**Calculated estimated Vickers hardness, Debye temperature, density and longitudinal speed of sound of crystals of space group Imm2 that contain antimony**

We report the estimated Vickers hardness, Debye temperature, density and longitudinal speed of sound of 8 crystals of space group Imm2 that contain antimony, calculated at the PET-MAD-S 1.6 level with UPET 0.3.1.

| crystal | estimated Vickers hardness (GPa) | elastic Debye temperature (K) | density (g/cm³) | longitudinal speed of sound (km/s) |
|---|---|---|---|---|
| Ga3In2Sb5 | 4 | 222.8 | 5.566 | 3.747 |
| In3SbAsP | 4 | 233.3 | 5.367 | 4.040 |
| Al3In2Sb5 | 4 | 234.3 | 4.838 | 4.055 |
| Ga2InSbAs2 | 5 | 263.8 | 5.496 | 4.171 |
| Al2GaSb2As | 5 | 290.5 | 4.517 | 4.630 |
| Ga2InSbP2 | 5 | 299.8 | 4.959 | 4.661 |
| Ga5Sb3P2 | 6 | 302.2 | 5.137 | 4.572 |
| B3SbP2 | 19 | 734.8 | 4.432 | 8.453 |

Of the crystals considered, Ga3In2Sb5 has the highest density, at 5.566 g/cm³, whereas B3SbP2 has the lowest, at 4.432 g/cm³. On the whole, the data show an inverse tendency, with a lower density mostly found alongside a higher longitudinal speed of sound. One exception is Ga5Sb3P2 relative to Al3In2Sb5. The longitudinal speed of sound is 4.572 km/s for Ga5Sb3P2 and 4.055 km/s for Al3In2Sb5, but the density of Ga5Sb3P2, 5.137 g/cm³, is higher than the 4.838 g/cm³ of Al3In2Sb5.